Crystals of space group Pm-3m that contain boron: density of states near the Fermi level and lattice parameter a

For 12 crystals of space group Pm-3m that contain boron, the density of states near the Fermi level and lattice parameter a were calculated with r2SCAN, using VASP, and are listed in the table.

| crystal | DOS within 0.2 eV of the Fermi level (states/eV per atom) | a (Å) |
|---|---|---|
| CeB6 | 0.687 | 4.118 |
| PrB6 | 0.796 | 4.141 |
| LuRh3B | 0.651 | 4.148 |
| ScZn3B | 0.593 | 4.181 |
| YPt3B | 0.533 | 4.314 |
| Ti3PbB | 0.706 | 4.338 |
| YAg3B | 0.374 | 4.465 |
| Ga3InB | 0.442 | 4.471 |
| Hf3PbB | 0.512 | 4.596 |
| TaNb3B4 | 0.208 | 4.602 |
| Mg3PbB | 0.481 | 4.644 |
| Sc3PbB | 0.214 | 4.677 |

On the whole, the lattice parameter a and the density of states near the Fermi level move in opposite directions: a larger lattice parameter a mostly goes with a lower density of states near the Fermi level. One exception is Ti3PbB. Its lattice parameter a of 4.338 Å is larger than the 4.148 Å of LuRh3B, but its density of states near the Fermi level, 0.706 states/eV per atom, is higher than that of LuRh3B, 0.651 states/eV per atom. The lattice parameter a of Hf3PbB, 4.596 Å, is close to the 4.602 Å of TaNb3B4. Their values of the density of states near the Fermi level are well apart, 0.512 states/eV per atom and 0.208 states/eV per atom.